Using PBEsol in the unnamed code, we computed the surface energy, net spin moment per atom and band gap of 7 films that contain fluorine. The table summarizes these results.

```
crystal        crystal structure    film  surface energy (J/m²)  net moment per atom (μB)  band gap (eV)
CrF3(10-10)                 R-3c   7.1 Å                   1.16                      0.75            0.4
MnNiF6(11-20)                R-3   7.4 Å                   0.91                      0.65            0.0
MgFeF4(100)                 Cmmm  13.3 Å                   0.51                      0.67            0.0
LiCu2F5(001)                Cmcm   4.9 Å                   0.45                      0.25            0.2
MnCoF4(100)                 Cmmm   6.7 Å                   0.45                      1.29            0.0
BaCuF4(010)               Cmc2_1  14.3 Å                   0.28                      0.17            0.0
K2RhF6(10-10)              P-3m1  14.8 Å                   0.20                      0.11            0.0
```

We observe a positive trend between the surface energy and the net spin moment per atom. Exceptions may occur. An exception appears for MnNiF6(11-20) and MnCoF4(100). Their surface energies are 0.91 J/m² and 0.45 J/m², so the surface energy of MnNiF6(11-20) is higher. Their net spin moments per atom are 0.65 μB and 1.29 μB, so the net spin moment per atom of MnNiF6(11-20) is smaller.